## Crystals of space group I-4m2 and their calculated Debye temperature, lattice parameter a and minimum direct gap

The table below lists the Debye temperature, lattice parameter a and minimum direct gap of 9 crystals of space group I-4m2, all of which were calculated with r2SCAN in GPAW.

\begin{tabular}{lrrr}
\hline
crystal & elastic Debye temperature (K) & a (Å) & minimum direct gap (eV) \\
\hline
Cd2HgTe2Se & 156.9 & 4.551 & 0.4 \\
Zn2HgTe2Se & 197.5 & 4.314 & 0.7 \\
Ga2InSb2P & 271.8 & 4.262 & 0.3 \\
AlIn2As3 & 287.6 & 4.210 & 0.8 \\
ZnCd2Se3 & 208.9 & 4.205 & 1.2 \\
Ga3SbAs2 & 316.2 & 4.128 & 0.5 \\
Ga3SbP2 & 364.9 & 4.027 & 0.9 \\
Al2AgAsSe2 & 259.1 & 3.980 & 1.4 \\
Al3As2P & 446.4 & 3.972 & 2.2 \\
\hline
\end{tabular}

The Debye temperature of Al3As2P, 446.4 K, is the highest in the set, whereas that of Cd2HgTe2Se, 156.9 K, is the lowest. As a rule, though not without exceptions, the crystals with a larger lattice parameter a are those with a lower Debye temperature. One pair that departs from this trend is Ga2InSb2P and ZnCd2Se3. Although the lattice parameter a of Ga2InSb2P is larger (4.262 Å compared with 4.205 Å), its Debye temperature of 271.8 K is higher than the 208.9 K found for ZnCd2Se3. Averaged over the 4 crystals that contain selenium, the Debye temperature comes to 205.6 K, compared with 337.4 K for the others. A close match in lattice parameter a between Al2AgAsSe2 and Al3As2P, 3.980 Å compared with 3.972 Å, does not carry over to the Debye temperature, which is 259.1 K for the former and 446.4 K for the latter.